## Table of distance to the site's neighbours and substitution energy for a set of point defects in crystals that contain cadmium

For this screening we calculated the distance to the site's neighbours and substitution energy of 8 point defects in crystals that contain cadmium using PET-OMat-S as implemented in UPET, and the results are collected in the table.

| crystal | crystal structure | defect | mean distance to neighbours (Å) | substitution energy (eV) |
|---|---|---|---|---|
| ZnCdO2 | P-4m2 | Al-doped, cell of 32 atoms | 1.8207 | -4.2 |
| Zn2CdS3 | R3 | P-doped, cell of 24 atoms | 2.3640 | 2.0 |
| Zn2Cd2HgS5 | R3m | Se-doped, cell of 30 atoms | 2.5699 | 0.0 |
| MgCd5Te6 | P3m1 | Cu-doped, cell of 36 atoms | 2.6284 | 1.0 |
| Mn3Cd2Te5 | R3m | Sb-doped, cell of 30 atoms | 2.7353 | 1.2 |
| CdCu2SnTe4 | I-42m | Mg-doped, cell of 32 atoms | 2.8085 | -1.1 |
| Cd3As2 | P4_2/nmc | Te-doped, cell of 40 atoms | 2.9193 | -0.4 |
| Mg2Cd3Se5 | I-4m2 | I-doped, cell of 50 atoms | 3.0400 | 0.5 |

At the top of the range, the distance to the site's neighbours of I-doped Mg2Cd3Se5 is largest, at 3.0400 Å. At the bottom sits Al-doped ZnCdO2, with 1.8207 Å. Across this set, knowing the substitution energy of a crystal says little about its distance to the site's neighbours. Averaged over the 3 crystals that contain zinc, the distance to the site's neighbours is 2.2515 Å. For the others it is 2.8263 Å.

Defect energies are for neutral defects, with atoms exchanged with the pure elements.